# Density, longitudinal speed of sound and volume per atom of crystals that contain platinum

All the values in the table below come from calculations, not measurements: EAM in LAMMPS was used to work out the density, longitudinal speed of sound and volume per atom of 14 crystals that contain platinum.

```
crystal      structure  density (g/cm³)  longitudinal speed of sound (km/s)  volume per atom (Å³)
Au7Pt            Fm-3m           19.533                                 3.2                 16.72
Ag3Au2Pt            C2           15.582                                 3.6                 16.21
Pd5Pt3            R-3m           15.818                                 4.6                 14.66
NiPdPt2           Pmmm           16.681                                 4.5                 13.82
Ni2PdPt            R3m           13.387                                 4.4                 12.99
Ni2PdPt           Pmmm           13.615                                 4.5                 12.77
CoNi2PdPt           Pm           12.649                                 4.6                 12.55
Fe2CoNi2Pt3       Cmmm           14.839                                 4.2                 12.21
Fe3NiPdPt         P3m1           12.056                                 4.9                 12.11
Fe2CoPt         I4/mmm           12.762                                 4.3                 11.90
Co3Ni7PdPt        Pmmm           10.617                                 5.0                 11.59
FeNi5Pt2        P4/mmm           13.337                                 4.6                 11.51
Fe4Ni3Pt        P4/mmm           10.744                                 4.5                 11.49
Fe3Co3Ni5Pt         Pm           10.213                                 4.9                 11.28
```

There is a tendency here: the higher the density, the lower the longitudinal speed of sound. It does not hold for every pair. Compare Pd5Pt3 with Fe2CoPt. Although Pd5Pt3 has the higher density of the two (15.818 g/cm³ and 12.762 g/cm³), its longitudinal speed of sound of 4.6 km/s is higher than the 4.3 km/s of Fe2CoPt. Although Ag3Au2Pt and Pd5Pt3 are almost level in density (15.582 g/cm³ against 15.818 g/cm³), the longitudinal speed of sound of Ag3Au2Pt is 3.6 km/s and that of Pd5Pt3 is 4.6 km/s.